**Films that contain magnesium: ionisation energy, electron affinity and band gap**

The following table contains the ionisation energy, electron affinity and band gap of 6 films that contain magnesium. None of the values are measured. They were obtained from calculations with revPBE+D3 in GPAW. Structural relaxation was done separately, with PBE, before the properties were calculated.

```
crystal          crystal structure                     film  ionisation energy (eV)  electron affinity (eV)  band gap (eV)
MgZnSn2O6(0001)                  –  10 Å, Zn at the surface                     6.7                    4.17           2.56
MgCdS2(11-20)                 P3m1                    4.1 Å                     6.5                    3.35           3.10
MgZnSe2(11-20)                P3m1                    4.1 Å                     6.0                    3.01           3.03
MgSnO3(0001)                     –  10 Å, Mg at the surface                     5.9                    2.93           3.00
MgCdSn2O6(0001)                  –  10 Å, Cd at the surface                     5.6                    3.46           2.15
CaMgSn2O6(0001)                  –  10 Å, Ca at the surface                     3.4                    0.97           2.48
```

In this set, MgZnSn2O6(0001) stands at the top in ionisation energy, with 6.7 eV, and CaMgSn2O6(0001) at the bottom, with 3.4 eV. In general, the ionisation energy is higher where the electron affinity is larger, with some exceptions. A case that does not fit is that of MgCdSn2O6(0001) and MgZnSe2(11-20). The electron affinity is 3.46 eV for MgCdSn2O6(0001) and 3.01 eV for MgZnSe2(11-20), and the ionisation energy is 5.6 eV and 6.0 eV, so the crystal with the larger electron affinity here has the lower ionisation energy.